Summary of band gap and mean nearest-neighbour distance for crystals that contain carbon

For 9 crystals that contain carbon, the band gap and mean nearest-neighbour distance were calculated with SCAN, using VASP 6.6.1. The results are given in the table below. The mean atomic mass column follows from the chemical formula and does not depend on the calculations.

| crystal | band gap (eV) | mean nearest-neighbour distance (Å) | mean atomic mass (u) |
|---|---|---|---|
| LiC (Immm) | 3.8 | 1.7211 | 9.48 |
| SiC (P-6m2) | 0.9 | 1.7673 | 20.05 |
| Si4GeC5 (P3m1) | 2.0 | 1.8914 | 24.50 |
| Si2SnC3 (I-4m2) | 1.4 | 1.9472 | 35.15 |
| NbSiC2 (P6_3mc) | 0.0 | 1.9616 | 36.25 |
| HfC (P6_3mc) | 1.0 | 2.1409 | 95.25 |
| TiC (rock salt) | 0.0 | 2.1617 | 29.94 |
| Mo3P2C (R32) | 0.0 | 2.3437 | 60.30 |
| Zr2Hf2C (P4/mmm) | 0.0 | 2.4574 | 110.29 |

The mean nearest-neighbour distance and the band gap mostly move in opposite directions. A crystal with a larger mean nearest-neighbour distance usually has a smaller band gap. Comparing Si2SnC3 with SiC shows an exception. The mean nearest-neighbour distance of Si2SnC3 is larger (1.9472 Å against 1.7673 Å), while its band gap is larger (1.4 eV against 0.9 eV).